This table holds the band gaps of 9 crystals that contain sulfur, calculated with HSE06 in VASP. Structure relaxation was done earlier, with r2SCAN. The mean atomic mass in the table is not a calculated result. It follows from the formula.

```
crystal     structure  band gap (eV)  mean atomic mass (u)
NaH3SO5            Cc           7.48                    14
SrS         rock salt           3.47                    60
Ba5Se4S          Immm           2.89                   103
NbCu3Se3S         R3m           2.30                    69
HfS2           Pca2_1           1.99                    81
Ge4SnTe2S3        R3m           0.63                    76
Pt2SeS         P4/mmm           0.00                   125
VGaS2            R-3m           0.00                    46
ZrSiS          P4/nmm           0.00                    50
```

There is no clear tendency linking mean atomic mass and band gap among these entries.